Band gaps computed for crystals of space group R3

We calculated the band gaps of 10 crystals of space group R3 with PBEsol, using SIESTA, and the results are collected in the following table. Prior to these calculations, the geometries were relaxed with PBE. Only the mean atomic mass is taken directly from the formula rather than from the calculations. Compared with measured band gaps, those obtained with PBEsol are generally too small.

| crystal | mean atomic mass (u) | band gap (eV) |
|---|---|---|
| AlB5N6 | 13.8 | 5.11 |
| YSc2AlO6 | 30.2 | 4.40 |
| Sc3GaO6 | 30.1 | 4.14 |
| Li2NbSbO6 | 32.5 | 2.46 |
| NaLiNbSbO6 | 34.1 | 2.40 |
| Na2TiWO6 | 37.4 | 2.15 |
| MgZnSn2O6 | 42.3 | 1.75 |
| CaCdSn2O6 | 48.6 | 1.62 |
| Ga4Ni3Pt | 81.3 | 0.00 |
| AlGaIn2Se6 | 80.0 | 0.00 |

In general, a larger band gap is accompanied by a lower mean atomic mass. Not all crystals follow this pattern. The band gap is larger for YSc2AlO6 (4.40 eV) than for Sc3GaO6 (4.14 eV), whereas the mean atomic mass of YSc2AlO6 (30.2 u) is higher than that of Sc3GaO6 (30.1 u).